For 12 crystals that contain selenium, the effective hole mass and mean nearest-neighbour distance were calculated with PBE. The program used was the unnamed code. The table below shows the results.

\begin{tabular}{lrrr}
\hline
crystal & structure & hole mass (mₑ) & mean nearest-neighbour distance (Å) \\
\hline
Zn3PbTe2SeS & Cm & 0.8 & 2.535 \\
Ag3AsSe3 & R3c & 0.6 & 2.504 \\
CaMg2HgSe4 & R3m & 0.5 & 2.831 \\
Al3GaSe6 & R3 & 0.5 & 2.548 \\
Zn7CdTeSe3S4 & Pm & 0.3 & 2.424 \\
Zn3Be2Te3SeS & Pm & 0.3 & 2.385 \\
Zr3TiSe8 & Amm2 & 0.3 & 2.575 \\
Zn4Cd2Se3S3 & Cm & 0.3 & 2.431 \\
ScTlTeSe & R3m & 0.2 & 2.956 \\
Zn6Te3Se2S & P31m & 0.2 & 2.483 \\
GaCuSeS & I2\_12\_12\_1 & 0.2 & 2.350 \\
SnPb4Te2Se3 & R3m & 0.1 & 3.119 \\
\hline
\end{tabular}

There is no clear trend linking the mean nearest-neighbour distance to the effective hole mass in this set of crystals. For Zn3PbTe2SeS and Al3GaSe6, the mean nearest-neighbour distance is 2.535 Å and 2.548 Å, respectively, which is nearly the same. The effective hole mass is 0.8 mₑ and 0.5 mₑ, which is clearly different. Keep in mind that a calculated crystal is not necessarily one that can be made. Some of the crystals here exist only on paper.